Listed below are the shear modulus, longitudinal speed of sound, minimum direct gap and formation energy of 7 crystals of two elements. All values were obtained from calculations with vdW-DF-cx in SIESTA.

\begin{tabular}{lrrrr}
\hline
crystal & shear modulus (GPa) & longitudinal speed of sound (km/s) & minimum direct gap (eV) & formation energy (eV/atom) \\
\hline
BN (wurtzite) & 383.25 & 16.08 & 8.33 & -1.605 \\
SiC (wurtzite) & 187.29 & 12.21 & 3.88 & -0.241 \\
SiC (zinc blende) & 186.63 & 12.18 & 4.49 & -0.247 \\
TiO2 (I4\_1/amd) & 57.51 & 8.18 & 2.43 & -3.322 \\
Mg2Si (antifluorite) & 46.27 & 7.85 & 1.95 & -0.164 \\
MgSe (zinc blende) & 15.36 & 4.55 & 2.70 & -1.295 \\
MgSe (wurtzite) & 14.20 & 4.51 & 2.69 & -1.300 \\
\hline
\end{tabular}

The highest longitudinal speed of sound in the table is found for BN (16.08 km/s), the lowest for MgSe (wurtzite) (4.51 km/s). When the crystals are sorted by longitudinal speed of sound, they stand in exactly the same order as when sorted by shear modulus. Averaged over the 3 crystals that contain magnesium, the longitudinal speed of sound is 5.64 km/s, and averaged over the others, 12.16 km/s.